The gap between filled and empty levels and maximum atomic spin moment of 8 point defects in crystals that contain scandium were calculated with r2SCAN0 in VASP, and the results are collected in the following table. The crystal structures used here had previously been relaxed with r2SCAN.

| crystal | crystal structure | defect | gap between filled and empty levels (eV) | max. spin moment of an atom (μB) |
|---|---|---|---|---|
| ScAl2InN4 | P3m1 | Al vacancy (site 2 of 2), cell of 31 atoms | 2.621 | 0.60 |
| LaY2Sc3O9 | Cm | Ca-doped, cell of 30 atoms | 2.656 | 0.67 |
| LuScTa2O8 | P2 | Ta vacancy (site 1 of 2), cell of 23 atoms | 1.712 | 0.24 |
| Sc4AlInN6 | C2/m | F interstitial, cell of 49 atoms | 2.728 | 0.53 |
| LuScB2O6 | R-3 | Sc vacancy, cell of 39 atoms | 0.000 | 0.37 |
| Sc3Al4GaN8 | Cm | N vacancy (site 4 of 8), cell of 31 atoms | 2.039 | 0.17 |
| ScAlO3 | R3c | Ge-doped, cell of 40 atoms | 2.333 | 0.39 |
| Sc2Ti2O7 | C2/m | 16.7% Mg | 0.000 | 0.19 |

Gap between filled and empty levels and maximum atomic spin moment are positively correlated in this set: crystals whose gap between filled and empty levels is larger mostly have a larger maximum atomic spin moment. The N vacancy in Sc3Al4GaN8 and the Sc vacancy in LuScB2O6 run counter to this tendency. With 2.039 eV, the N vacancy in Sc3Al4GaN8 has a larger gap between filled and empty levels than the Sc vacancy in LuScB2O6 with 0.000 eV, but a smaller maximum atomic spin moment: 0.17 μB compared with 0.37 μB. The mean gap between filled and empty levels is 2.430 eV for the 4 crystals that contain aluminium and 1.092 eV for all other crystals in the table.